**Results for crystals that contain copper: formation energy, bulk modulus, shear modulus and volume per atom**

This table collects our SevenNet-l3i5 results for the formation energy, bulk modulus, shear modulus and volume per atom of 7 crystals that contain copper. We run all calculations in SevenNet.

| crystal | formation energy (eV/atom) | bulk modulus (GPa) | shear modulus (GPa) | volume per atom (Å³) |
|---|---|---|---|---|
| Mg3Cu2O5 (I4/mmm) | −1.796 | 163 | 68.5 | 9.57 |
| Co2Ni2Cu3Pd (Pmm2) | 0.015 | 197 | 64.5 | 11.80 |
| AlInCu2O4 (P312) | −1.570 | 150 | 52.6 | 12.12 |
| AlInCu2O4 (C2/m) | −1.560 | 148 | 51.9 | 12.18 |
| NbCu3SeS3 (R3m) | −0.587 | 35 | 16.8 | 21.68 |
| In5CuSe8 (F-43m) | −0.472 | 53 | 13.7 | 26.48 |
| Cu2HgSnTe4 (Aem2) | −0.159 | 41 | 13.9 | 31.06 |

In most cases, a larger volume per atom goes with a lower shear modulus. The tendency does not hold for Cu2HgSnTe4 and In5CuSe8. Although Cu2HgSnTe4 has the larger volume per atom of the two, 31.06 Å³ against 26.48 Å³, its shear modulus of 13.9 GPa is higher than the 13.7 GPa of In5CuSe8. The shear modulus ranges from 13.7 GPa for In5CuSe8 to 68.5 GPa for Mg3Cu2O5.